**Calculated maximum zone-centre phonon frequency without LO shift and volume per atom of crystals of four elements**

Take 15 crystals of four elements. Their maximum zone-centre phonon frequency without LO shift and volume per atom, as listed below, were obtained from SevenNet-l3i5 calculations in SevenNet.

| crystal | max. phonon at Γ, no LO shift (cm⁻¹) | volume per atom (Å³) |
|---|---|---|
| GeBi2Te2Se2 (Imm2) | 164.88 | 31.7 |
| GeBi2Te2Se2 (I-4m2) | 136.35 | 30.4 |
| GaGeSbS4 (I-4m2) | 289.89 | 22.0 |
| YNbCoAu (Amm2) | 201.33 | 19.1 |
| MgZnAgGe (F-43m) | 187.72 | 18.4 |
| In4TeSeO4 (Cmmm) | 526.80 | 16.7 |
| ZrNbPb2O6 (P4mm) | 633.42 | 14.6 |
| TiAl5CoW (P4/mmm) | 383.36 | 14.6 |
| SrZrNi4P4 (C2/m) | 412.10 | 14.3 |
| RbLiTa2O6 (R3m) | 900.89 | 13.2 |
| Sr2HfTiO6 (I4/m) | 797.38 | 13.1 |
| ScZn2InO5 (P6_3/mmc) | 606.37 | 13.0 |
| NbAlPb2O6 (Fm-3m) | 781.55 | 12.5 |
| MgCd2TeO6 (Fm-3m) | 808.28 | 12.3 |
| ScAl2GaO6 (Imm2) | 735.06 | 9.6 |

The maximum zone-centre phonon frequency without LO shift and the volume per atom tend to go opposite ways. A higher maximum zone-centre phonon frequency without LO shift usually comes with a smaller volume per atom. There can be exceptions. RbLiTa2O6 and ScAl2GaO6 break the pattern. The maximum zone-centre phonon frequency without LO shift of RbLiTa2O6 is higher: 900.89 cm⁻¹ against 735.06 cm⁻¹. But its volume per atom is larger: 13.2 Å³ against 9.6 Å³. Take the 8 crystals that contain oxygen as one group. Their maximum zone-centre phonon frequency without LO shift averages 723.72 cm⁻¹. Everything else averages 253.66 cm⁻¹.